## Point defects in crystals that contain magnesium: outward shift of the neighbours and maximum shift of a host atom

This table collects calculated outward shift of the neighbours and maximum shift of a host atom for 15 point defects in crystals that contain magnesium. The calculations were carried out in VASP 6.6.1 with PBEsol.

```
crystal      crystal structure                                                                defect  mean outward shift of neighbours (Å)  max. shift of a host atom (Å)
Mg2Sn             antifluorite                                   Sn-on-Mg antisite, cell of 24 atoms                                 0.061                          0.061
BaLaMg4                  F-43m                                          Mg vacancy, cell of 23 atoms                                 0.031                          0.082
MgGa2GeN4                 Pmm2                                   Ga-on-Mg antisite, cell of 32 atoms                                -0.084                          0.105
La2MgNi2                P4/mbm                                          Ni vacancy, cell of 29 atoms                                 0.035                          0.092
Sr4LiMg                   I422                                          Mg vacancy, cell of 23 atoms                                 0.036                          0.268
MgZnSe2                   P3m1                            Zn vacancy (site 1 of 3), cell of 35 atoms                                -0.087                          0.289
MgAuSn            half-Heusler                                          Sn vacancy, cell of 23 atoms                                 0.098                          0.098
Li2Mg3As2Se             P4/mmm                                          Se vacancy, cell of 31 atoms                                -0.081                          0.246
MgAg                      P3m1                            Mg vacancy (site 1 of 6), cell of 47 atoms                                -0.021                          0.052
Mg14SnSb                  Amm2                     Sb-on-Mg antisite (site 4 of 7), cell of 32 atoms                                -0.003                          0.064
MgNiH2                  P4/mmm   Ni vacancy, +1% biaxial strain in the (001) plane, cell of 31 atoms                                 0.064                          0.158
MgF2                  P4_2/mnm  F vacancy, −2.4% biaxial strain in the (001) plane, cell of 23 atoms                                -0.008                          0.033
MgPd5P                  P4/mmm                    Mg-on-Pd antisite (12-fold site), cell of 28 atoms                                 0.017                          0.124
Mg3CdF8                   P2/m                             F vacancy (site 3 of 4), cell of 23 atoms                                 0.002                          2.689
MgZnO2                    P3m1                            Zn vacancy (site 2 of 2), cell of 31 atoms                                 0.174                          0.228
```

Knowing the maximum shift of a host atom of a crystal in this table does not say much about its outward shift of the neighbours.